**Distance to the site's neighbours and change in volume per atom for point defects in crystals that contain germanium**

For each of 9 point defects in crystals that contain germanium, the table gives distance to the site's neighbours and change in volume per atom. These are PBEsol results obtained with the unnamed plane-wave code.

```
crystal       crystal structure                                          defect  mean distance to neighbours (Å)  change in volume (%)
Ge2SnN4                    Imma                       C-doped, cell of 28 atoms                            2.071                 0.876
Hf3Ge3N8                   Imm2                                         12.5% C                            2.127                 2.422
FeCo2Ge                 Heusler                      Sb-doped, cell of 32 atoms                            2.527                 1.749
SiGe7                      P3m1                      In-doped, cell of 72 atoms                            2.542                 0.595
Ni3PtSi2Ge2                  Pm                                        8.33% Cu                            2.621                 0.693
BeCdGe2As4                  I-4                      Sb-doped, cell of 40 atoms                            2.690                 1.680
Hf4Co7Ge6                 Im-3m                      Ti-doped, cell of 34 atoms                            2.721                −0.852
Ge2TeS                       Cm  14.3% I, −2% biaxial strain in the (100) plane                            2.948                 2.833
Ge2Sn4Te3Se3                 Pm                      Sb-doped, cell of 24 atoms                            3.037                 1.495
```

Change in volume per atom ranges from −0.852 % for Ti-doped Hf4Co7Ge6 to 2.833 % for Ge2TeS with 14.3% I. Distance to the site's neighbours and change in volume per atom show no clear relation in this table. The distance to the site's neighbours of Sb-doped BeCdGe2As4 (2.690 Å) is close to that of Ti-doped Hf4Co7Ge6 (2.721 Å). Their changes in volume per atom differ clearly: 1.680 % against −0.852 %.